## A look at Poisson's ratio, lattice parameter c, longitudinal speed of sound and elastic constant C11 in crystals of the NiAs type

What follows are the calculated Poisson's ratio, lattice parameter c, longitudinal speed of sound and elastic constant C11 of 11 crystals of the NiAs type. The method was PET-OMat-S, and the program was UPET 0.3.1.

```
crystal  Poisson's ratio  c (Å)  longitudinal speed of sound (km/s)  C11 (GPa)
AgPt                0.35  9.537                               3.863     273.45
ZnCo                0.34  8.340                               4.905     204.56
TiAs                0.29  6.174                               5.654     157.43
PtSn                0.35  5.495                               3.716     149.97
ScS                 0.28  6.383                               6.643     135.14
AuSi                0.46  5.676                               3.361     115.47
AlAg                0.36  8.978                               4.299     112.54
CuSn                0.32  5.116                               3.634     100.11
PdPb                0.40  5.732                               2.964      89.77
AuSn                0.37  5.591                               2.901      84.06
AuBi                0.46  5.688                               2.498      75.51
```

At the top of the longitudinal speed of sound scale sits ScS, with 6.643 km/s. At the bottom sits AuBi, with 2.498 km/s. The Poisson's ratio and the longitudinal speed of sound mostly pull in opposite directions. A higher Poisson's ratio usually comes with a lower longitudinal speed of sound. AlAg and CuSn go against this tendency. AlAg has the higher Poisson's ratio, 0.36 against 0.32. Yet its longitudinal speed of sound is higher, 4.299 km/s against 3.634 km/s. Crystals that contain gold number 3 here. They have a mean longitudinal speed of sound of 2.920 km/s, while the others have one of 4.460 km/s.